Minimum direct gap, density and mean nearest-neighbour distance for a set of crystals of space group Cmcm that contain oxygen

The table below lists minimum direct gap, density and mean nearest-neighbour distance for 14 crystals of space group Cmcm that contain oxygen. All values were calculated with PBEsol in VASP.

| crystal | minimum direct gap (eV) | density (g/cm³) | mean nearest-neighbour distance (Å) |
|---|---|---|---|
| KH2ClO | 5.2 | 1.715 | 1.57 |
| LiH2ClO | 5.5 | 1.871 | 1.42 |
| LiH2BrO | 4.5 | 2.848 | 1.46 |
| Li4ZrO4 | 4.6 | 3.189 | 1.95 |
| LiH2IO | 3.7 | 3.419 | 1.52 |
| NaH2IO2 | 2.5 | 3.595 | 1.91 |
| Li2TeO4 | 2.0 | 4.113 | 1.88 |
| K2PbO3 | 1.1 | 4.927 | 2.26 |
| ZnSn2O5 | 1.1 | 6.028 | 2.02 |
| CdAgPO4 | 1.7 | 6.049 | 1.76 |
| CsAuO2 | 1.8 | 6.222 | 2.24 |
| CaTi2PbO6 | 1.2 | 6.280 | 2.07 |
| TaAgO3 | 1.7 | 6.635 | 1.96 |
| CuAgO | 1.0 | 7.833 | 2.01 |

Crystals with a larger minimum direct gap tend to have a lower density. The trend does not hold for CsAuO2 and K2PbO3. Although CsAuO2 has the larger minimum direct gap (1.8 eV versus 1.1 eV), its density of 6.222 g/cm³ is higher than the 4.927 g/cm³ of K2PbO3. We see the same departure for TaAgO3 compared with ZnSn2O5. The minimum direct gap is larger for TaAgO3 (1.7 eV against 1.1 eV), yet the density is higher for TaAgO3 (6.635 g/cm³ against 6.028 g/cm³). The 5 crystals that contain hydrogen have a mean minimum direct gap of 4.3 eV, compared with 1.8 eV for the rest.